# Table of ionisation energy and mean nearest-neighbour distance for sheets that contain boron

For 6 sheets that contain boron I calculated the ionisation energy and mean nearest-neighbour distance with r2SCAN+D3(BJ), using VASP, and collected the results below.

| crystal | form | ionisation energy (eV) | mean nearest-neighbour distance (Å) |
|---|---|---|---|
| BSb | single layer | 4.65 | 2.1456 |
| BAs | single layer | 5.08 | 1.9429 |
| BP | single layer | 5.25 | 1.8459 |
| B2AsN | 2 layers | 5.51 | 1.5886 |
| BN | single layer | 6.03 | 1.4437 |
| B4PN3 | 2 layers | 6.23 | 1.5090 |

As a rule, though with exceptions, the mean nearest-neighbour distance is smaller where the ionisation energy is higher. This does not hold for B4PN3 and BN, though: the ionisation energy of B4PN3 is higher (6.23 eV compared with 6.03 eV), yet its mean nearest-neighbour distance is larger than that of BN (1.5090 Å compared with 1.4437 Å). BSb has the largest mean nearest-neighbour distance in the table at 2.1456 Å, and BN the smallest at 1.4437 Å.